# The density and mean nearest-neighbour distance of crystals of three elements

In this example, Quantum ESPRESSO and LDA were used to calculate the density and mean nearest-neighbour distance for 16 crystals of three elements, and the results are collected in the table below. The column with the mean atomic mass is worked out from the formula and is not an output of the calculations.

| crystal | structure | density (g/cm³) | mean atomic mass (u) | mean nearest-neighbour distance (Å) |
|---|---|---|---|---|
| Pt4Te3S | I-42m | 10.50 | 149.40 | 2.4470 |
| Mg2AgAu | Heusler | 8.79 | 88.36 | 2.7881 |
| Sn3SeS2 | P-3m1 | 5.79 | 83.20 | 2.8653 |
| CsTaO3 | cubic perovskite | 8.96 | 72.37 | 2.1993 |
| YRu2P2 | I4/mmm | 7.83 | 70.60 | 2.4638 |
| CsYO2 | P4mm | 5.29 | 63.45 | 2.3124 |
| CsKO | half-Heusler | 4.41 | 62.67 | 2.8430 |
| Nb8C5N | Cmmm | 8.04 | 58.38 | 2.1410 |
| Nb5MoN6 | P-6m2 | 8.78 | 53.71 | 2.1668 |
| HfSiO4 | F-43m | 3.31 | 45.10 | 1.6651 |
| ScNi2Si2 | I4/mmm | 5.51 | 43.70 | 2.3587 |
| SrTiO3 | I4/mcm | 5.35 | 36.70 | 2.0608 |
| MgZn2O3 | Cmc2_1 | 4.93 | 33.84 | 1.9457 |
| Mg4SeO3 | Pm-3m | 3.84 | 28.02 | 2.2969 |
| Si2CO2 | I-4m2 | 3.22 | 20.04 | 1.7020 |
| Li8SnO6 | P6_3cm | 3.19 | 18.01 | 1.9104 |

Next, compare mean atomic mass and mean nearest-neighbour distance. In this table, a higher mean atomic mass usually goes along with a larger mean nearest-neighbour distance. Not every pair follows it. Compare HfSiO4 and Mg4SeO3: the mean atomic mass of HfSiO4 is 45.10 u, that of Mg4SeO3 is 28.02 u, but for the mean nearest-neighbour distance we find 1.6651 Å for HfSiO4 and 2.2969 Å for Mg4SeO3, so the mean nearest-neighbour distance of HfSiO4 is smaller.

Likewise, comparing Pt4Te3S and CsKO shows that the tendency does not always hold. The mean atomic mass is higher for Pt4Te3S (149.40 u) than for CsKO (62.67 u), but the mean nearest-neighbour distance is smaller for Pt4Te3S (2.4470 Å) than for CsKO (2.8430 Å). Look at CsYO2 next to CsKO. Both have about the same mean atomic mass (63.45 u against 62.67 u), but the mean nearest-neighbour distance is 2.3124 Å for CsYO2 and 2.8430 Å for CsKO. Among these crystals, Sn3SeS2 has the largest mean nearest-neighbour distance (2.8653 Å). The smallest value, 1.6651 Å, is found for HfSiO4.